Listed are 11 crystals that contain indium and their band gap and effective hole mass. The calculations used LDA and were carried out in CP2K. Relaxation of the structures was done earlier, using PBEsol. No calculation lies behind the mean atomic mass. It follows directly from the formula.

| crystal | structure | band gap (eV) | mean atomic mass (u) | hole mass (mₑ) |
|---|---|---|---|---|
| InFe3O6 | R3 | 0.550 | 38 | 1.773 |
| Al3In2As5 | R3m | 0.578 | 69 | 0.118 |
| Y2Sc4GaInN8 | Fmm2 | 0.585 | 41 | 0.376 |
| YSc2InN4 | I-4m2 | 0.631 | 44 | 0.326 |
| Sc4AlInN6 | C2/m | 0.842 | 34 | 0.487 |
| Al2InB2N5 | R3m | 1.020 | 26 | 0.693 |
| Al3In2P5 | R3m | 1.027 | 47 | 0.281 |
| Al3In2N5 | R3m | 1.064 | 38 | 0.556 |
| AlIn2P3 | Cm | 1.159 | 58 | 0.248 |
| Al3InN4 | I4/mmm | 2.011 | 31 | 0.474 |
| ScAl4InN6 | Cm | 2.530 | 29 | 1.119 |

InFe3O6 has the largest effective hole mass in the table, 1.773 mₑ. The smallest effective hole mass belongs to Al3In2As5, at 0.118 mₑ. As a rule here, the effective hole mass is smaller in crystals whose mean atomic mass is higher. Not every crystal fits. InFe3O6 has the higher mean atomic mass (38 u, against 31 u for Al3InN4) but the larger effective hole mass (1.773 mₑ, against 0.474 mₑ).